**Results for crystals of space group C2/m that contain oxygen: volume per atom, formation energy and degree of spin polarisation near the Fermi level**

I ran PBE calculations in VASP for 19 crystals of space group C2/m that contain oxygen, and the table gives the resulting volume per atom, formation energy and degree of spin polarisation near the Fermi level.

| crystal | volume per atom (Å³) | formation energy (eV/atom) | degree of spin polarisation (%) |
|---|---|---|---|
| MnNiPd2O4 | 11.232 | -0.96 | 10.76 |
| Ba2RuPbO6 | 15.068 | -1.66 | 13.89 |
| FeCuPt2O4 | 11.163 | -0.70 | 18.22 |
| Mg2Cu3O5 | 10.062 | -1.35 | 18.29 |
| MgNiPd2O4 | 11.287 | -1.12 | 18.44 |
| Al2FeRuO6 | 12.110 | -1.10 | 18.73 |
| LiFePd2O4 | 10.652 | -1.01 | 26.47 |
| CoNiPd2O4 | 10.762 | -0.77 | 41.26 |
| FeRuSb2O6 | 12.826 | -0.87 | 44.17 |
| FeRuBi2O6 | 12.814 | -0.94 | 52.68 |
| HfRuSn2O6 | 13.155 | -1.70 | 82.73 |
| LuAg2RuO4 | 14.221 | -1.43 | 88.14 |
| LuNiAg2O4 | 13.653 | -1.42 | 89.42 |
| ZrRuPb2O6 | 13.495 | -1.74 | 97.55 |
| HfRuPb2O6 | 13.349 | -1.77 | 97.82 |
| Sr2HfRuO6 | 13.142 | -2.61 | 98.91 |
| Ca2ZrRuO6 | 12.535 | -2.55 | 99.87 |
| Sr2RuSnO6 | 13.192 | -1.97 | 99.88 |
| Ca2VTeO6 | 12.647 | -2.19 | 100.00 |

Of the crystals listed, Ca2VTeO6 has the highest degree of spin polarisation near the Fermi level, at 100.00 %, while MnNiPd2O4 has the lowest, at 10.76 %. There is a general tendency for the degree of spin polarisation near the Fermi level to be lower in crystals whose formation energy is higher, with some departures. Compare FeRuBi2O6 with Ba2RuPbO6. The formation energy is -0.94 eV/atom for FeRuBi2O6 and -1.66 eV/atom for Ba2RuPbO6, so it is higher for FeRuBi2O6, yet the degree of spin polarisation near the Fermi level of FeRuBi2O6, 52.68 %, is higher than the 13.89 % of Ba2RuPbO6. A comparison of FeRuSb2O6 with Mg2Cu3O5 also runs against the trend. With -0.87 eV/atom against -1.35 eV/atom, FeRuSb2O6 has the higher formation energy, but its degree of spin polarisation near the Fermi level of 44.17 % is higher than that of Mg2Cu3O5, which is 18.29 %. For the 4 crystals that contain palladium, the degree of spin polarisation near the Fermi level averages 24.23 %. The remaining crystals average 68.02 %.